**Outward shift of the neighbours, maximum shift of a host atom and defect formation energy of point defects in crystals that contain niobium**

For this part of the report we calculated the outward shift of the neighbours, maximum shift of a host atom and defect formation energy of 21 point defects in crystals that contain niobium using SevenNet-l3i5 in SevenNet 0.13.0, and the results are collected in the table.

| crystal | crystal structure | defect | mean outward shift of neighbours (Å) | max. shift of a host atom (Å) | defect formation energy (eV) |
|---|---|---|---|---|---|
| Y2TaNbO8 | C2 | Y vacancy (site 1 of 2), cell of 23 atoms | 0.18 | 0.4 | 13.91 |
| YNbO4 | P2_1 | Nb vacancy, cell of 23 atoms | 0.49 | 1.7 | 13.63 |
| Ta3NbO10 | Amm2 | O vacancy (site 5 of 6), cell of 27 atoms | 0.38 | 0.5 | 6.22 |
| HfNbS4 | – | Hf vacancy, sheet, cell of 35 atoms | −0.01 | 0.2 | 5.39 |
| Ba2LaNbO6 | I4/m | O vacancy (4-fold site), cell of 39 atoms | 0.13 | 0.5 | 5.07 |
| NbAlO4 | Cmmm | O vacancy (next to 1 Al and 2 Nb), +2% biaxial strain in the (001) plane, cell of 23 atoms | 0.26 | 0.3 | 4.32 |
| TaNbC | P3m1 | Nb vacancy, cell of 26 atoms | 0.09 | 0.1 | 4.17 |
| Ta3Nb2C5 | R-3m | Ta vacancy (site 1 of 2), cell of 39 atoms | 0.07 | 0.1 | 4.04 |
| K2TaNbO6 | Fm-3m | K vacancy, cell of 29 atoms | 0.02 | 0.1 | 3.98 |
| TaNbN2 | Pm | N vacancy (site 3 of 6), cell of 23 atoms | 0.02 | 0.1 | 3.71 |
| Nb2AlC | P6_3/mmc | Nb vacancy, cell of 31 atoms | 0.05 | 0.1 | 3.70 |
| NbN | Amm2 | Nb vacancy, −0.75% biaxial strain in the (11-20) plane, cell of 31 atoms | 0.08 | 0.1 | 3.62 |
| TaNb5N6 | Pmm2 | Nb vacancy (site 1 of 3), cell of 23 atoms | 0.10 | 0.1 | 3.38 |
| Zr3NbN4 | Cmmm | N vacancy (next to 1 Nb and 5 Zr), cell of 31 atoms | 0.01 | 0.1 | 3.00 |
| TiNbCo4 | F-43m | Ti vacancy, cell of 23 atoms | −0.02 | 0.1 | 2.73 |
| TaNbW2 | P2/m | Ta vacancy, cell of 31 atoms | −0.11 | 0.1 | 2.65 |
| TaNb3AsP3 | Pmm2 | Nb vacancy (next to 4 As and 2 P), cell of 31 atoms | −0.09 | 0.1 | 2.15 |
| NbGe3 | Pm-3n | Nb vacancy, cell of 31 atoms | 0.08 | 0.1 | 1.97 |
| TaNbCN | Pmm2 | C vacancy (next to 2 Nb and 4 Ta), cell of 31 atoms | 0.04 | 0.1 | 1.10 |
| NbC | zinc blende | C vacancy, cell of 31 atoms | −0.01 | 0.1 | 0.05 |
| NbIn3N4 | Pm-3m | N vacancy (next to 6 In), cell of 31 atoms | −0.11 | 0.4 | −0.89 |

The highest defect formation energy we found belongs to the Y vacancy in Y2TaNbO8, at 13.91 eV. The lowest belongs to the N vacancy in NbIn3N4, at −0.89 eV. Most of the time, the crystals whose outward shift of the neighbours is larger are also the ones whose defect formation energy is higher. One case that goes against this is the Nb vacancy in TaNb5N6 compared with the Hf vacancy in HfNbS4. With an outward shift of the neighbours of 0.10 Å against −0.01 Å, the Nb vacancy in TaNb5N6 has the larger outward shift of the neighbours, but its defect formation energy of 3.38 eV is lower than the 5.39 eV of the Hf vacancy in HfNbS4. The 6 crystals that contain oxygen have a mean defect formation energy of 7.86 eV, compared with 2.72 eV for the others. All defects here are neutral. Their energies are given for atoms exchanged with the pure elements.